Calculated change in volume per atom and distance to the site's neighbours for 7 point defects in crystals that contain silicon are given in the table. The calculations used PBEsol as implemented in the unnamed plane-wave code.

| crystal | crystal structure | defect | change in volume (%) | mean distance to neighbours (Å) |
|---|---|---|---|---|
| Si | Cmcm | Be-doped, cell of 36 atoms | -1.662 | 2.21 |
| MoSi2 | P6_222 | B-doped, cell of 27 atoms | -1.571 | 2.54 |
| RuSi | P2_12_12_1 | Al-doped, +1.5% biaxial strain in the (001) plane, cell of 32 atoms | 0.102 | 2.72 |
| CoSi | P2_13 | 3.12% Al | 1.073 | 2.55 |
| SiO2 | P3_221 | 16.7% N | 2.349 | 1.70 |
| Co3Ni2Si10 | C2/m | Bi-doped, cell of 45 atoms | 2.931 | 2.48 |
| SrSiO3 | cubic perovskite | S-doped, cell of 40 atoms | 8.045 | 2.23 |

The change in volume per atom ranges from -1.662 % for Be-doped Si to 8.045 % for S-doped SrSiO3. I see no clear relation between the change in volume per atom and the distance to the site's neighbours in this table.